## Table: formation energy and volume per atom for crystals that contain gallium

The table below gives the formation energy and volume per atom of 9 crystals that contain gallium, all calculated with PBEsol in Quantum ESPRESSO.

| crystal | formation energy (eV/atom) | volume per atom (Å³) |
|---|---|---|
| Ga2SbP3 (I-4m2) | 0.0031 | 22.98 |
| GaIn3SbP3 (Pm) | -0.1489 | 26.08 |
| GaTlSe2 (I4/mcm) | -0.5325 | 25.28 |
| Al7GaP8 (R3m) | -0.5566 | 20.40 |
| TaGaPt (half-Heusler) | -0.5812 | 17.94 |
| GaInP2N4O2 (P1) | -0.7782 | 12.48 |
| GaInCd4O6 (P2/m) | -1.0929 | 13.02 |
| YScGaN3 (Imm2) | -1.2788 | 11.77 |
| Sc2GaInO6 (P-3m1) | -2.5363 | 12.10 |

There is a tendency for the volume per atom to be larger in crystals whose formation energy is higher. An exception is Ga2SbP3: its formation energy is higher than that of GaIn3SbP3 (0.0031 eV/atom against -0.1489 eV/atom), yet its volume per atom is smaller (22.98 Å³ against 26.08 Å³). For the 3 crystals that contain oxygen, the formation energy averages -1.4691 eV/atom. The remaining crystals average -0.5158 eV/atom.